Below, 15 point defects in crystals that contain lanthanum are compared by their distance to the site's neighbours, maximum gap near the Fermi level and change in volume per atom, each calculated with r2SCAN as implemented in the unnamed plane-wave code.

```
crystal    crystal structure                      defect  mean distance to neighbours (Å)  max. gap near the Fermi level (eV)  change in volume (%)
LaVO4               I4_1/amd                       25% W                            1.789                                3.14                  1.82
La2Ti2O7              Cmc2_1   Y-doped, cell of 44 atoms                            2.689                                3.36                 -0.93
LaCuO2                  R-3m   S-doped, cell of 32 atoms                            1.997                                2.57                  3.07
LaBi2IO4              P4/mmm  Sn-doped, cell of 32 atoms                            2.155                                0.72                 -0.82
La2Si2O7              P2_1/m                    12.5% Bi                            2.083                                2.92                  1.74
BaLaAlS4              P2_1/m  Zr-doped, cell of 28 atoms                            2.711                                1.70                 -1.68
RbLaS2                  R-3m   P-doped, cell of 28 atoms                            2.994                                1.60                  0.69
LiLaTi2O6               Pmm2  Hf-doped, cell of 40 atoms                            2.050                                2.67                  2.06
Ba2LaNbO6               C2/m                    16.7% Sn                            2.076                                3.72                  0.47
La2O3                   Ia-3  Lu-doped, cell of 40 atoms                            2.285                                3.66                 -1.66
LaYO3                  P-3m1                     16.7% F                            2.320                                3.76                  1.07
La2MgGeO6                R-3  In-doped, cell of 40 atoms                            2.097                                4.81                  3.29
LaYGeO5                   Pc  As-doped, cell of 32 atoms                            2.266                                2.01                  5.59
CaLa2S4                I-42d   I-doped, cell of 28 atoms                            3.284                                2.47                  2.60
LaYCuAuO4              P-6m2  Mn-doped, cell of 48 atoms                            1.838                                0.61                  0.33
```

No obvious connection between the maximum gap near the Fermi level and the change in volume per atom emerges from these values.